### Computed density, band gap and mean nearest-neighbour distance of selected crystals of space group Pmmn that contain oxygen

This table holds calculated density, band gap and mean nearest-neighbour distance for 15 crystals of space group Pmmn that contain oxygen. The calculations used r2SCAN as implemented in VASP. Mean atomic mass is taken from the formula, not from the calculations.

| crystal | mean atomic mass (u) | density (g/cm³) | band gap (eV) | mean nearest-neighbour distance (Å) |
|---|---|---|---|---|
| ZrNbO4 | 41 | 6.3 | 0.000 | 2.05 |
| LiMnO2 | 23 | 4.3 | 1.488 | 1.94 |
| ZrHfO4 | 56 | 8.3 | 4.781 | 2.06 |
| ZrTiO4 | 34 | 5.3 | 2.680 | 1.99 |
| RbNaO2 | 35 | 3.4 | 2.282 | 2.06 |
| RbV2O5 | 33 | 3.6 | 0.538 | 1.88 |
| CaCu2O3 | 36 | 4.9 | 0.000 | 1.93 |
| TiSiGe2O8 | 29 | 5.2 | 2.179 | 1.83 |
| MgCdO2 | 42 | 6.2 | 1.650 | 2.14 |
| Li5AlO4 | 13 | 2.3 | 5.852 | 1.84 |
| ZnSnO2 | 54 | 6.3 | 1.090 | 2.14 |
| SiGeSn2O8 | 39 | 6.2 | 2.467 | 1.86 |
| CsRbO2 | 63 | 4.3 | 2.246 | 2.20 |
| ZrSnO4 | 46 | 6.6 | 2.560 | 2.05 |
| BaSrO4 | 48 | 5.2 | 2.959 | 1.88 |

A higher mean atomic mass mostly goes with a larger mean nearest-neighbour distance in this table. Compare BaSrO4 and RbNaO2: mean atomic mass 48 u against 35 u, mean nearest-neighbour distance 1.88 Å against 2.06 Å. Despite the higher mean atomic mass, BaSrO4 has the smaller mean nearest-neighbour distance. SiGeSn2O8 and LiMnO2 also go against the tendency. The mean atomic mass of SiGeSn2O8 is higher (39 u vs. 23 u), but its mean nearest-neighbour distance (1.86 Å) is smaller than that of LiMnO2 (1.94 Å).